## Table of bulk modulus, formation energy and volume per atom for crystals that contain cadmium

Each of the 11 crystals that contain cadmium in the table was calculated with PBE in GPAW, and the columns give the bulk modulus, formation energy and volume per atom that came out.

```
crystal	structure	bulk modulus (GPa)	formation energy (eV/atom)	volume per atom (Å³)
HgCdTe2	P-4m2	35.1	-0.329	36.3
Ga2CdS4	I-4	37.2	-0.697	23.7
Cd4Te3Se	P-43m	37.9	-0.495	34.2
Cd4Te2SeS	Pm	40.9	-0.519	31.7
CdPbTe2	R-3m	42.9	-0.335	31.7
Cd3TeSeS	Imm2	44.3	-0.561	30.2
Cd2SeS	P3m1	49.3	-0.638	27.7
CdPb2Se3	P-3m1	50.0	-0.527	27.6
Zn2CdSe3	P3m1	52.1	-0.664	25.5
CdS	rock salt	72.8	-0.521	20.7
ZnCdO2	P-4m2	110.2	-1.180	14.4
```

Sorted from the highest bulk modulus to the lowest bulk modulus, the list starts with ZnCdO2 at 110.2 GPa and ends with HgCdTe2 at 35.1 GPa. Crystals with a higher bulk modulus tend to have a smaller volume per atom, though this is not a strict rule. The tendency does not hold for Cd3TeSeS and Ga2CdS4. The bulk modulus of Cd3TeSeS is higher, 44.3 GPa compared with 37.2 GPa, but its volume per atom, 30.2 Å³, is larger than that of Ga2CdS4, 23.7 Å³.